Summary of mean nearest-neighbour distance and density in crystals that contain boron

For 9 crystals that contain boron, we calculated the mean nearest-neighbour distance and density with LDA, using SIESTA 5.4.2, and collect the results here. The mean atomic mass is not a calculated result but follows from the formula.

```
crystal     structure  mean atomic mass (u)  mean nearest-neighbour distance (Å)  density (g/cm³)
Ga3In4BSb8       P3m1                   103                                 2.57              5.8
YAg3B           Pm-3m                    85                                 2.38              8.3
InB4As5           R3m                    53                                 2.12              5.5
GaB2As3          P3m1                    53                                 2.12              5.4
GaB3As4           R3m                    50                                 2.10              5.4
InBPN             R3m                    43                                 1.81              5.2
GaBP2            P3m1                    36                                 2.09              3.8
Al3B3SbN5          Cm                    25                                 1.64              3.0
Al2B4PN5           Cm                    17                                 1.55              2.4
```

On the whole, entries whose mean nearest-neighbour distance is larger also show a higher mean atomic mass. Compare GaBP2 and InBPN: GaBP2 has the larger mean nearest-neighbour distance, 2.09 Å against 1.81 Å, yet its mean atomic mass of 36 u is lower than the 43 u found for InBPN. In this set, the mean nearest-neighbour distance is largest for Ga3In4BSb8 (2.57 Å) and smallest for Al2B4PN5 (1.55 Å).